The effective electron mass and minimum direct gap in this table were calculated for 7 crystals that contain titanium with PBE+U. The calculations were run in VASP 6.6.1. All structures used here had first been relaxed with PBE.

| crystal | electron mass (mₑ) | minimum direct gap (eV) |
|---|---|---|
| TiMn2SnO6 (R3) | 0.489 | 2.02 |
| ZrHf2TiO8 (P2) | 0.913 | 3.26 |
| Ti3GeO8 (Pmmm) | 0.535 | 1.60 |
| HfTiMn2O6 (R3) | 2.445 | 2.85 |
| Ba3HfTi2O9 (P4mm) | 0.752 | 2.44 |
| ZrTiMn2O6 (R3) | 2.621 | 2.88 |
| Ti2N2O (Cmc2_1) | 0.937 | 2.39 |

In general, the effective electron mass tends to be larger where the minimum direct gap is larger, though not in every case. Not every pair follows the pattern. For ZrHf2TiO8 and HfTiMn2O6, the minimum direct gaps are 3.26 eV and 2.85 eV, so ZrHf2TiO8 has the larger minimum direct gap, yet the effective electron masses are 0.913 mₑ and 2.445 mₑ, and the effective electron mass of ZrHf2TiO8 is the smaller one. Of all entries, Ti3GeO8 has the smallest minimum direct gap at 1.60 eV, and ZrHf2TiO8 the largest at 3.26 eV.